What you see in the table are the density and volume per atom of 7 crystals of space group P6_3/mcm, calculated with PBEsol using VASP 6.6.1. The mean atomic mass is just the formula's atomic masses averaged, so it is not an output of the calculations.

| crystal | density (g/cm³) | mean atomic mass (u) | volume per atom (Å³) |
|---|---|---|---|
| Ta5Si3 | 13.029 | 124 | 15.76 |
| Hf5CuSn3 | 12.190 | 146 | 19.86 |
| Mn5Si3 | 6.850 | 45 | 10.88 |
| Ca5Bi3 | 5.452 | 103 | 31.50 |
| In2CO3 | 5.166 | 48 | 15.52 |
| Sr6GaP5 | 3.357 | 63 | 30.93 |
| Na2CO3 | 2.696 | 18 | 10.88 |

In general, a larger volume per atom comes with a higher mean atomic mass in this table, with some exceptions. Not every pair fits. For Ca5Bi3 the volume per atom is 31.50 Å³ and for Hf5CuSn3 it is 19.86 Å³, so Ca5Bi3 is ahead there. Its mean atomic mass, however, is lower: 103 u for Ca5Bi3, 146 u for Hf5CuSn3. Ta5Si3 and In2CO3 have nearly the same volume per atom, 15.76 Å³ and 15.52 Å³, but their mean atomic mass differs clearly: 124 u against 48 u.